# Crystals that contain sulfur: formation energy, maximum zone-centre phonon frequency without LO shift, minimum optical phonon frequency and density

This entry lists 17 crystals that contain sulfur together with their formation energy, maximum zone-centre phonon frequency without LO shift, minimum optical phonon frequency and density, which I obtained from PET-OMat-S+D3(BJ) calculations in UPET 0.3.1.

| crystal | structure | formation energy (eV/atom) | max. phonon at Γ, no LO shift (cm⁻¹) | min. optical phonon at Γ (cm⁻¹) | density (g/cm³) |
|---|---|---|---|---|---|
| ScInB2S6 | R-3 | -0.8629 | 836.34 | 62.51 | 3.3 |
| Hf2SN2 | P-3m1 | -1.9354 | 624.65 | 117.96 | 9.9 |
| BaBeS2 | P3m1 | -1.0449 | 574.72 | 48.44 | 3.5 |
| WMo3S8 | Imm2 | -0.9967 | 459.32 | 26.28 | 5.7 |
| Cd4SnS6 | Cc | -0.5853 | 394.96 | 30.70 | 4.7 |
| SnS2 | CdI2 type | -0.5478 | 336.01 | 199.59 | 4.5 |
| In2AgAuS4 | P222_1 | -0.4115 | 324.36 | -29.41 | 5.7 |
| SnSeS | P6_3mc | -0.4479 | 322.07 | 25.37 | 5.3 |
| Hf2Se3S | Cm | -1.4301 | 291.50 | 57.75 | 7.3 |
| BiSbS3 | R3m | -0.4033 | 276.84 | 47.00 | 5.7 |
| Zn4Te3S | Cm | -0.4619 | 271.73 | 32.15 | 5.4 |
| PbBi6S10 | R-3m | -0.4905 | 263.93 | 14.38 | 6.8 |
| In4Se3S | R3m | -0.5130 | 257.42 | 14.74 | 5.3 |
| Ag2BiSbS4 | C2/m | -0.3050 | 256.99 | -68.95 | 6.7 |
| GaSbTe2S | R3m | -0.2026 | 224.21 | 36.82 | 6.1 |
| Bi2TeS2 | R-3m | -0.3288 | 221.12 | 45.57 | 7.2 |
| Bi2SeS2 | P-3m1 | -0.0418 | 220.59 | -44.40 | 5.7 |

The highest maximum zone-centre phonon frequency without LO shift here belongs to ScInB2S6, at 836.34 cm⁻¹. At the other end is Bi2SeS2, with 220.59 cm⁻¹. Where the formation energy is higher, the maximum zone-centre phonon frequency without LO shift tends to be lower, with some exceptions. Compare Cd4SnS6 with Hf2Se3S: the first has the higher formation energy (-0.5853 eV/atom against -1.4301 eV/atom) and still the higher maximum zone-centre phonon frequency without LO shift (394.96 cm⁻¹ against 291.50 cm⁻¹). In2AgAuS4 and In4Se3S likewise break the pattern. Of the two, In2AgAuS4 has the higher formation energy, -0.4115 eV/atom against -0.5130 eV/atom for In4Se3S. Even so, the maximum zone-centre phonon frequency without LO shift I obtained for In2AgAuS4, 324.36 cm⁻¹, is higher than the 257.42 cm⁻¹ of In4Se3S. I list imaginary phonon frequencies as negative numbers in the table. Where one appears, the structure is not stable in the form given here.